For 9 crystals that contain germanium I ran mBJ calculations in VASP. The table gives the resulting band gaps. I relaxed all crystal structures with PBE+D3(BJ) before these calculations. The mean atomic mass is not computed. I derived it from the formula.

```
crystal     structure  mean atomic mass (u)  band gap (eV)
GeSn3Se8         P2/m                  88.4            0.6
Hf2SiGeTe8         Cm                 123.2            0.4
MoGeN2F4         Amm2                  34.1            3.4
GeSn3Se8        P-3m1                  88.4            0.6
GeSn2Se6         C2/m                  87.1            0.6
MgGeO3           P4mm                  29.0            3.5
GeSiC2          P-6m2                  31.2            0.8
MoGeAs2F4        Amm2                  49.3            1.0
Ge2CO2          I-4m2                  37.9            3.1
```

Crystals with a larger band gap mostly have a lower mean atomic mass. One exception: Ge2CO2 has a larger band gap than GeSiC2, 3.1 eV against 0.8 eV, but its mean atomic mass is higher, 37.9 u against 31.2 u. MgGeO3 has the largest band gap in the table, 3.5 eV. Hf2SiGeTe8 has the smallest, 0.4 eV. I split the table: 3 crystals contain selenium, with a mean band gap of 0.6 eV. The rest have a mean of 2.0 eV.